## Band gap, effective hole mass and effective electron mass across crystals of space group Amm2

The band gap, effective hole mass and effective electron mass below are computed values. We got them with LDA in SIESTA, for 6 crystals of space group Amm2. Structures first, then these numbers. The structures were relaxed with PBE.

| crystal | band gap (eV) | hole mass (mₑ) | electron mass (mₑ) |
|---|---|---|---|
| LiYZr2O6 | 3.3 | 1.711 | 0.55 |
| KScTi2O6 | 2.4 | 1.661 | 5.44 |
| KSn2BiO6 | 0.6 | 1.633 | 0.30 |
| KScSn2O6 | 0.6 | 1.633 | 0.20 |
| Sc2Al2GaInN6 | 0.7 | 0.605 | 0.28 |
| ZrTiPb2O6 | 2.2 | 0.586 | 0.33 |

Now compare the effective electron mass with the band gap. A larger effective electron mass mostly comes with a larger band gap. Here's an exception. The effective electron mass of KScTi2O6, 5.44 mₑ, is larger than the 0.55 mₑ of LiYZr2O6. Even so, the band gap of KScTi2O6 is smaller: 2.4 eV, where LiYZr2O6 has 3.3 eV. Measured band gaps are usually larger than those from LDA.